Each row below is one of 9 crystals with the rock-salt structure, with its elastic constant C12, shear modulus and lattice parameter a as calculated by Quantum ESPRESSO using WC.

| crystal | C12 (GPa) | shear modulus (GPa) | a (Å) |
|---|---|---|---|
| TiN | 130.56 | 200.13 | 4.2124 |
| TaC | 134.96 | 223.47 | 4.4491 |
| ScN | 106.37 | 166.80 | 4.4717 |
| YSb | 17.39 | 38.17 | 6.1202 |
| YN | 84.00 | 127.21 | 4.8619 |
| GaN | 167.45 | 152.10 | 4.2314 |
| ScS | 30.19 | 59.82 | 5.1552 |
| VC | 141.24 | 226.18 | 4.1252 |
| KCl | 5.77 | 9.62 | 6.2662 |

The elastic constant C12 spans from 5.77 GPa for KCl up to 167.45 GPa for GaN. On the whole, elastic constant C12 and lattice parameter a move in opposite directions here: a higher elastic constant C12 usually comes with a smaller lattice parameter a. One exception is TaC. Its elastic constant C12 is higher than that of TiN (134.96 GPa against 130.56 GPa), yet its lattice parameter a is larger (4.4491 Å against 4.2124 Å). The 4 crystals that contain nitrogen have a mean elastic constant C12 of 122.09 GPa. The others average 65.91 GPa.